### Band gap on the k-point mesh and maximum atomic spin moment for crystals of space group C2/c that contain oxygen, as calculated

For 6 crystals of space group C2/c that contain oxygen, the table gives the band gap on the k-point mesh and maximum atomic spin moment. These are calculated values, obtained with r2SCAN in VASP. The atomic positions and cell shapes come from an earlier relaxation with PBE+U. A gap below 0.1 eV counts as zero. The mean atomic mass column is read off the formula of each crystal and was not calculated.

```
crystal     mean atomic mass (u)  gap on the k-point mesh (eV)  max. spin moment of an atom (μB)
VAsO4F                     29.84                           0.8                              1.02
Sr4CrO6                    45.32                           0.4                              2.03
CrNiBi2O6                  62.46                           0.0                              2.29
MnAg3As2O8                 46.88                           0.7                              3.78
MgCrFeO4                   28.02                           1.2                              4.13
K2Mn3O4                    34.11                           0.9                              4.36
```

Of all the crystals in the table, MgCrFeO4 has the largest band gap on the k-point mesh, 1.2 eV, and CrNiBi2O6 the smallest, 0.0 eV. Crystals with a larger band gap on the k-point mesh mostly have a lower mean atomic mass. One exception: MnAg3As2O8 has a larger band gap on the k-point mesh than Sr4CrO6 (0.7 eV against 0.4 eV), while its mean atomic mass is higher (46.88 u against 45.32 u). Whether all of these crystals can be made is not something these calculations reveal. Some exist only on paper.